The table below lists 12 crystals that contain titanium together with their maximum zone-centre phonon frequency without LO shift and longitudinal speed of sound, all of which were calculated with SevenNet-l3i5 in SevenNet.

```
crystal,structure,"max. phonon at Γ, no LO shift (cm⁻¹)",longitudinal speed of sound (km/s)
HfTi2C3,I4/mmm,715.53,7.8
Ti2N2O,I4/mmm,693.30,8.3
HfTiCl6,Fm-3m,370.73,4.8
TiTaWSi6,P2,393.53,5.9
LaTiAgO4,I4mm,671.14,5.3
HfTiCr2N4,P2/m,535.37,5.4
Ti2Ta5SiC6,R3m,656.37,6.0
Ti2WMoC4,C2/m,685.91,7.4
TiAlSb2,P-4m2,250.36,3.8
TiCo6W,P-6m2,274.99,5.6
CaSc2TiO6,R3,647.96,8.1
TiMn2SnO6,R3,619.40,6.5
```

Crystals with a higher longitudinal speed of sound tend to have a higher maximum zone-centre phonon frequency without LO shift as well, although this is a tendency rather than a strict rule. Compare TiTaWSi6 with LaTiAgO4: TiTaWSi6 has the higher longitudinal speed of sound, 5.9 km/s against 5.3 km/s, while its maximum zone-centre phonon frequency without LO shift of 393.53 cm⁻¹ is lower than the 671.14 cm⁻¹ of LaTiAgO4.